# Calculated maximum gap near the Fermi level and maximum atomic spin moment of point defects in crystals that contain sodium

GPAW 26.7.0 calculations at the LDA level gave the maximum gap near the Fermi level and maximum atomic spin moment of 7 point defects in crystals that contain sodium shown in the table. The geometries were taken from earlier relaxations with r2SCAN.

| crystal | crystal structure | defect | max. gap near the Fermi level (eV) | max. spin moment of an atom (μB) |
|---|---|---|---|---|
| Na6AsPS8 | P-4 | As-on-S antisite (next to 1 P), cell of 32 atoms | 0.69 | 0.255 |
| NaCrSe2 | R-3m | 14.3% Mg | 0.71 | 2.747 |
| NaHS | P2_1/m | H interstitial, cell of 37 atoms | 1.65 | 0.231 |
| Na4AgCl5 | Immm | Te-doped, cell of 30 atoms | 1.81 | 0.196 |
| Na2CdSiO4 | C222_1 | In-doped, cell of 32 atoms | 2.07 | 0.106 |
| NaReO4 | I4_1/a | Na vacancy, cell of 23 atoms | 3.49 | 0.051 |
| Na2MgC2O6 | R-3 | Ga-doped, cell of 44 atoms | 4.35 | 0.091 |

With 2.747 μB, NaCrSe2 with 14.3% Mg has the largest maximum atomic spin moment in the table, while the Na vacancy in NaReO4 has the smallest, 0.051 μB. Crystals with a larger maximum gap near the Fermi level mostly have a smaller maximum atomic spin moment. This does not hold for NaCrSe2 with 14.3% Mg and the As-on-S antisite in Na6AsPS8: NaCrSe2 with 14.3% Mg has the larger maximum gap near the Fermi level of the two, 0.71 eV compared with 0.69 eV, while its maximum atomic spin moment of 2.747 μB is larger than the 0.255 μB of the As-on-S antisite in Na6AsPS8.